For each of 10 sheets that contain tantalum, the work function and density of states near the Fermi level given in the table were obtained from LDA calculations carried out with PySCF. All structures were first relaxed using PBE+D3(BJ), and the present calculations were performed on these relaxed structures.

\begin{tabular}{lrrr}
\hline
crystal & form & work function (eV) & DOS within 0.2 eV of the Fermi level (states/eV per atom) \\
\hline
TaSe2 & 2 layers & 5.5 & 0.79 \\
TaS2 & turned 180°, S over Ta & 6.1 & 0.71 \\
TaVTe4 & single layer & 4.7 & 0.54 \\
TaWSe4 & single layer & 5.4 & 0.54 \\
TaMoS4 & 2 layers & 6.1 & 0.44 \\
TaWS4 & 2 layers & 6.0 & 0.39 \\
TaSnSe4 & 2 layers & 5.5 & 0.38 \\
HfTaSe4 & single layer & 5.0 & 0.34 \\
TaW3S8 & 2 layers & 5.9 & 0.29 \\
TaBiSe2S2 & single layer & 5.8 & 0.26 \\
\hline
\end{tabular}

For the crystals listed, work function and density of states near the Fermi level appear to be unrelated, at least in any clear way. Averaged over the 5 crystals that contain sulfur, the work function is 6.0 eV. The remaining crystals average 5.2 eV.